For 8 crystals that contain manganese, degree of spin polarisation near the Fermi level, maximum atomic spin moment and density of states near the Fermi level were computed at the SCAN level using VASP and are summarized in the table. Geometries were taken from a preceding PBEsol relaxation.

| crystal | structure | degree of spin polarisation (%) | max. spin moment of an atom (μB) | DOS within 0.2 eV of the Fermi level (states/eV per atom) |
|---|---|---|---|---|
| K2MnAgF6 | Fm-3m | 100 | 3.9 | 0.194 |
| La2MnSiO6 | P4/mmm | 59 | 3.4 | 0.257 |
| MnFeCo3Ni3 | P-4m2 | 57 | 3.4 | 0.682 |
| RbMn2AsSe | I-4m2 | 42 | 4.2 | 0.509 |
| MnFe2Ni | P2/m | 32 | 3.0 | 0.958 |
| Mn3In2Re3C2 | P-4m2 | 20 | 3.3 | 0.697 |
| Sc2MnSiN4 | P-6m2 | 19 | 4.1 | 0.106 |
| Mn2Ni5Pt | Pmmm | 4 | 3.6 | 0.500 |

The density of states near the Fermi level of MnFe2Ni, 0.958 states/eV per atom, is the maximum of the set. The minimum, 0.106 states/eV per atom, belongs to Sc2MnSiN4. Crystals with a larger maximum atomic spin moment tend to have a lower density of states near the Fermi level. RbMn2AsSe deviates from this trend: its maximum atomic spin moment (4.2 μB) exceeds that of K2MnAgF6 (3.9 μB), yet its density of states near the Fermi level (0.509 states/eV per atom) is higher than that of K2MnAgF6 (0.194 states/eV per atom).